The following values are calculated, not measured: net spin moment per atom and work function for 8 films with (11-20) faces, obtained with PBE in GPAW.

```
crystal         crystal structure                    film  net moment per atom (μB)  work function (eV)
MnCrTe2(11-20)              P-3m1                   6.3 Å                     1.911                4.31
FeNi(11-20)               WC type                   7.5 Å                     1.706                4.21
FeCoNi(11-20)                P3m1                  10.0 Å                     1.688                4.84
Co2Ir(11-20)            CdI2 type                   6.6 Å                     1.321                4.57
MnNiGe(11-20)            P6_3/mmc                   8.2 Å                     1.097                4.63
CrAuS2(11-20)                R-3m                   5.3 Å                     0.750                5.08
MnNiAs2(11-20)                  –  7 Å, Mn at the surface                     0.582                4.75
AlCo(11-20)                  R-3m                   5.4 Å                     0.389                4.14
```

Within this table, knowing the net spin moment per atom of a crystal tells one little about its work function. AlCo(11-20) shows the smallest net spin moment per atom (0.389 μB), and MnCrTe2(11-20) the largest (1.911 μB).